### Crystals of space group P4/mmm: mean nearest-neighbour distance and density

These are calculated values, not measured ones: mean nearest-neighbour distance and density for 8 crystals of space group P4/mmm, computed with PET-OMat-S using UPET. The mean atomic mass column needs no calculation, since it is fixed by the formula.

```json
[
  {"crystal": "CoNiH2", "mean atomic mass (u)": 30, "mean nearest-neighbour distance (Å)": 1.841, "density (g/cm³)": 7.8},
  {"crystal": "WSeO6", "mean atomic mass (u)": 45, "mean nearest-neighbour distance (Å)": 1.873, "density (g/cm³)": 5.5},
  {"crystal": "BaSc2HfO6", "mean atomic mass (u)": 50, "mean nearest-neighbour distance (Å)": 2.152, "density (g/cm³)": 6.3},
  {"crystal": "Na4H3F", "mean atomic mass (u)": 14, "mean nearest-neighbour distance (Å)": 2.380, "density (g/cm³)": 1.7},
  {"crystal": "Co2Pt3Rh", "mean atomic mass (u)": 134, "mean nearest-neighbour distance (Å)": 2.654, "density (g/cm³)": 16.1},
  {"crystal": "MgHgS2", "mean atomic mass (u)": 72, "mean nearest-neighbour distance (Å)": 2.715, "density (g/cm³)": 6.0},
  {"crystal": "AlInAs2", "mean atomic mass (u)": 73, "mean nearest-neighbour distance (Å)": 2.771, "density (g/cm³)": 5.7},
  {"crystal": "MgSnTeS", "mean atomic mass (u)": 76, "mean nearest-neighbour distance (Å)": 2.919, "density (g/cm³)": 4.8}
]
```

There is a tendency for the mean atomic mass to be higher where the mean nearest-neighbour distance is larger. An exception to this is Na4H3F compared with WSeO6. Its mean nearest-neighbour distance is larger (2.380 Å against 1.873 Å), and still its mean atomic mass (14 u) is lower than that of WSeO6 (45 u). Of all entries, MgSnTeS has the largest mean nearest-neighbour distance (2.919 Å), while the mean nearest-neighbour distance of CoNiH2 is smallest (1.841 Å).